### Computed density and volume per atom for crystals of space group Cm that contain silicon

The following 13 crystals of space group Cm that contain silicon are shown with density and volume per atom. The calculations used PBE and were run in GPAW. The mean atomic mass is fixed by the formula. It is not an output of the calculations.

| crystal | density (g/cm³) | mean atomic mass (u) | volume per atom (Å³) |
|---|---|---|---|
| Ta7WSi2C6 | 12.836 | 98.7 | 12.8 |
| W2Si3Ge | 10.275 | 87.4 | 14.1 |
| Si7Ge3C4 | 3.800 | 33.0 | 14.4 |
| WMoSi2Ge2 | 9.176 | 80.2 | 14.5 |
| Ti7NiSi8 | 4.349 | 38.7 | 14.8 |
| Zr4Ti2NbMoSi8 | 5.557 | 54.6 | 16.3 |
| Be4Si3GeAs4P4 | 3.485 | 38.5 | 18.4 |
| SiGeO4 | 2.382 | 27.5 | 19.1 |
| Si3Ge7 | 4.318 | 59.3 | 22.8 |
| Li4SiGeSe6 | 3.455 | 50.2 | 24.1 |
| SiGe2Pb | 5.822 | 95.1 | 27.1 |
| SiSn | 4.399 | 73.4 | 27.7 |
| Si2Ge3Pb5 | 6.769 | 131.0 | 32.1 |

Of these crystals, Ta7WSi2C6 has the highest density, at 12.836 g/cm³. SiGeO4 has the lowest density, at 2.382 g/cm³. A higher mean atomic mass goes with a higher density in most cases here. Not every pair fits. For Li4SiGeSe6 the mean atomic mass is 50.2 u, for Si7Ge3C4 it is 33.0 u, so Li4SiGeSe6 has the higher mean atomic mass. Its density, 3.455 g/cm³, is still lower than that of Si7Ge3C4, 3.800 g/cm³. The volume per atom of Li4SiGeSe6 is 24.1 Å³. That of Si7Ge3C4 is 14.4 Å³. This difference makes Li4SiGeSe6 less dense, even with its heavier atoms. Density is mean atomic mass over volume per atom. The mean density is 10.762 g/cm³ for the 3 crystals that contain tungsten and 4.434 g/cm³ for the rest.